The table lists mean nearest-neighbour distance and density for 12 crystals of space group P2/m, calculated with r2SCAN in VASP 6.6.1. The mean atomic mass column comes from the formula alone.

| crystal | mean atomic mass (u) | mean nearest-neighbour distance (Å) | density (g/cm³) |
|---|---|---|---|
| CoNiAu2Sn4 | 123.3 | 2.62 | 10.54 |
| In3SbAs2 | 102.7 | 2.86 | 6.86 |
| GaInTeSe | 97.8 | 2.89 | 6.29 |
| TiPdTe2S2 | 78.9 | 2.53 | 5.71 |
| GaInCd4O6 | 60.8 | 2.21 | 7.70 |
| NiPd2IrSi8 | 57.4 | 2.39 | 6.37 |
| ZrNb2N3 | 53.2 | 2.22 | 7.91 |
| Ti3TaNb2C6 | 48.5 | 2.18 | 7.52 |
| CoNiRu2Si8 | 45.4 | 2.31 | 5.48 |
| Al8CoNi4Ag | 44.1 | 2.41 | 5.44 |
| Co2CuPdO4 | 44.0 | 1.90 | 7.28 |
| HfTi7N8 | 39.1 | 2.12 | 6.62 |

Crystals with a higher mean atomic mass mostly have a larger mean nearest-neighbour distance. Compared with Al8CoNi4Ag, GaInCd4O6 has the higher mean atomic mass (60.8 u against 44.1 u), yet its mean nearest-neighbour distance of 2.21 Å is smaller than the 2.41 Å of Al8CoNi4Ag. The mean atomic mass hardly separates Al8CoNi4Ag (44.1 u) from Co2CuPdO4 (44.0 u), while the mean nearest-neighbour distance does, at 2.41 Å and 1.90 Å. The mean nearest-neighbour distance is largest for GaInTeSe (2.89 Å) and smallest for Co2CuPdO4 (1.90 Å).